# A comparison of mean nearest-neighbour distance, formation energy, density and effective electron mass in crystals of space group Fm-3m

The table below lists the mean nearest-neighbour distance, formation energy, density and effective electron mass of 12 crystals of space group Fm-3m, calculated with r2SCAN in VASP 6.6.1.

| crystal | mean nearest-neighbour distance (Å) | formation energy (eV/atom) | density (g/cm³) | electron mass (mₑ) |
|---|---|---|---|---|
| K2SeBr6 | 2.83 | −1.13 | 3.7 | 0.36 |
| NaTlCl3 | 2.89 | −1.21 | 3.3 | 0.28 |
| LiScAg2Cl6 | 2.62 | −1.42 | 3.5 | 0.39 |
| Na2NbBiO6 | 2.15 | −1.96 | 5.6 | 0.27 |
| TaAlSn2O6 | 2.09 | −2.30 | 7.6 | 0.26 |
| K2PdF6 | 2.14 | −2.34 | 3.6 | 1.96 |
| BaCaSn2O6 | 2.21 | −2.42 | 6.2 | 0.22 |
| K2SnF6 | 2.20 | −2.94 | 3.5 | 0.70 |
| Cs2GeF6 | 2.12 | −3.02 | 4.2 | 0.62 |
| Ca2TiSiO6 | 1.96 | −3.32 | 4.1 | 1.10 |
| Rb2SiF6 | 1.99 | −3.42 | 3.5 | 0.53 |
| Sr2ZrTiO6 | 2.15 | −3.55 | 5.2 | 0.64 |

The highest formation energy in the table belongs to K2SeBr6, with −1.13 eV/atom. At the other end of the range lies Sr2ZrTiO6, with −3.55 eV/atom. In the majority of cases, the crystals of higher formation energy are also those of larger mean nearest-neighbour distance. One departure from the trend concerns TaAlSn2O6 and Sr2ZrTiO6. With −2.30 eV/atom against −3.55 eV/atom, TaAlSn2O6 has the higher formation energy, but its mean nearest-neighbour distance (2.09 Å) is smaller than that of Sr2ZrTiO6 (2.15 Å). Averaged over the 4 crystals that contain fluorine, the formation energy is −2.93 eV/atom. The remaining crystals average −2.16 eV/atom.